For 9 point defects in crystals that contain chromium, we calculated the maximum atomic spin moment and density of states near the Fermi level using PBE as implemented in Quantum ESPRESSO 7.5, and the results are collected here.

| crystal | crystal structure | defect | max. spin moment of an atom (μB) | DOS within 0.4 eV of the Fermi level (states/eV per atom) |
|---|---|---|---|---|
| CrSi2 | I4/mmm | Cr-on-Si antisite, cell of 27 atoms | 1.97 | 0.326 |
| CrNiAs | P-62m | Pb-doped, cell of 27 atoms | 2.94 | 0.596 |
| CrTeC | Pmn2_1 | 25% N | 2.23 | 0.430 |
| Cr5Te8 | P-3m1 | 20% V | 2.96 | 0.438 |
| Cr2CuS4 | spinel | Ag-doped, cell of 28 atoms | 2.52 | 0.407 |
| ZrTiCrN3 | P3m1 | Ti-on-Cr antisite, cell of 24 atoms | 1.95 | 0.402 |
| BaCr2As2 | I4/mmm | Cs-doped, cell of 25 atoms | 2.35 | 0.659 |
| Cr2TeSe | P-3m1 | Se-on-Te antisite, cell of 32 atoms | 3.68 | 0.536 |
| CrO2 | P4_2/mnm | O vacancy, cell of 23 atoms | 1.86 | 0.356 |

In this set, the maximum atomic spin moment spans 1.86 μB (the O vacancy in CrO2) to 3.68 μB (the Se-on-Te antisite in Cr2TeSe). As a general tendency, the maximum atomic spin moment is larger in crystals whose density of states near the Fermi level is higher.

Compare Cs-doped BaCr2As2 and Cr5Te8 with 20% V: the density of states near the Fermi level is higher for Cs-doped BaCr2As2 (0.659 states/eV per atom against 0.438 states/eV per atom), while the maximum atomic spin moment of Cs-doped BaCr2As2 is smaller (2.35 μB against 2.96 μB). CrTeC with 25% N and Cr5Te8 with 20% V are close in density of states near the Fermi level (0.430 states/eV per atom, 0.438 states/eV per atom) yet far apart in maximum atomic spin moment (2.23 μB, 2.96 μB). The 3 crystals that contain tellurium have a mean maximum atomic spin moment of 2.96 μB, compared with 2.27 μB for the rest.